The table contains 9 crystals of space group Amm2 that contain arsenic. For each crystal it shows the minimum optical phonon frequency, shear modulus and maximum zone-centre phonon frequency without LO shift, calculated with MACE-MPA-0 in MACE 0.3.16.

\begin{tabular}{lrrr}
\hline
crystal & min. optical phonon at Γ (cm⁻¹) & shear modulus (GPa) & max. phonon at Γ, no LO shift (cm⁻¹) \\
\hline
Li4Fe4As3P & 81.43 & 37 & 342.96 \\
CrW2As2C & 52.97 & 49 & 398.25 \\
Ag8SbAs3 & 41.30 & 12 & 146.04 \\
Ga3InBiAs3 & 40.17 & 21 & 226.51 \\
Hf3CoRu2As3 & 43.49 & 79 & 249.02 \\
Al2GaInSbAs3 & 44.45 & 27 & 333.79 \\
HfRh3Ir3As4 & 26.01 & 30 & 290.61 \\
GaIn3BiAs3 & 25.45 & 15 & 200.44 \\
Mg10AlAs & 35.35 & 10 & 232.13 \\
\hline
\end{tabular}

The highest shear modulus in the table belongs to Hf3CoRu2As3 (79 GPa), and the lowest to Mg10AlAs (10 GPa). The table shows a tendency for the shear modulus to increase with the maximum zone-centre phonon frequency without LO shift. Some crystals do not fit this tendency.

The tendency does not hold for Li4Fe4As3P and Hf3CoRu2As3. For Li4Fe4As3P, the maximum zone-centre phonon frequency without LO shift is 342.96 cm⁻¹ and the shear modulus is 37 GPa. For Hf3CoRu2As3, they are 249.02 cm⁻¹ and 79 GPa. So Li4Fe4As3P has the higher maximum zone-centre phonon frequency without LO shift but the lower shear modulus. The tendency also fails for Mg10AlAs and GaIn3BiAs3. Mg10AlAs has the higher maximum zone-centre phonon frequency without LO shift of the two (232.13 cm⁻¹ and 200.44 cm⁻¹), yet the shear modulus of Mg10AlAs, 10 GPa, is lower than the 15 GPa of GaIn3BiAs3.